Table of formation energy and mean nearest-neighbour distance for crystals that contain cadmium

This entry lists 16 crystals that contain cadmium together with their formation energy and mean nearest-neighbour distance, which I obtained from SevenNet-l3i5 calculations in SevenNet. The mean atomic mass is determined by the formula and is not a computed result.

```
crystal	structure	formation energy (eV/atom)	mean nearest-neighbour distance (Å)	mean atomic mass (u)
ZnGa4CdO8	F-43m	-1.69	2.03	41.8
Cd2Ru2O7	Fd-3m	-0.97	2.02	49.0
ZnCdSn2O6	R3	-1.46	2.09	51.1
Zn3CdS3O	Amm2	-0.76	2.24	52.6
In2CdSnO6	P-6m2	-1.30	2.10	55.7
Cs2CdCl3F	I4mm	-1.86	2.68	71.9
Zn2Cd3Se2S3	R3m	-0.68	2.47	72.2
CdS	NiAs type	-0.48	2.76	72.2
Ga2CdSe4	I-4	-0.62	2.49	81.1
Zr4Ti4CdAg3	I4mm	-0.10	2.90	82.7
In2CdSe4	I-4	-0.59	2.65	94.0
MgZn2CdTe4	Cm	-0.57	2.72	97.2
Cd2Ge2Bi2AsP	P1	0.05	2.56	111.7
In8CdPt	C222	-0.14	2.83	122.6
TlCdAg2	Pmm2	0.05	3.00	133.1
CdPtPb	P-42m	-0.23	2.88	171.6
```

As a rule, a higher mean atomic mass goes with a larger mean nearest-neighbour distance in this table. Cd2Ge2Bi2AsP does not fit this: its mean atomic mass is higher than that of CdS (111.7 u against 72.2 u), yet its mean nearest-neighbour distance is smaller (2.56 Å against 2.76 Å). Another case that does not fit is Ga2CdSe4 compared with Cs2CdCl3F. The mean atomic mass of Ga2CdSe4 is higher (81.1 u for Ga2CdSe4, 71.9 u for Cs2CdCl3F), while its mean nearest-neighbour distance is smaller (2.49 Å for Ga2CdSe4, 2.68 Å for Cs2CdCl3F).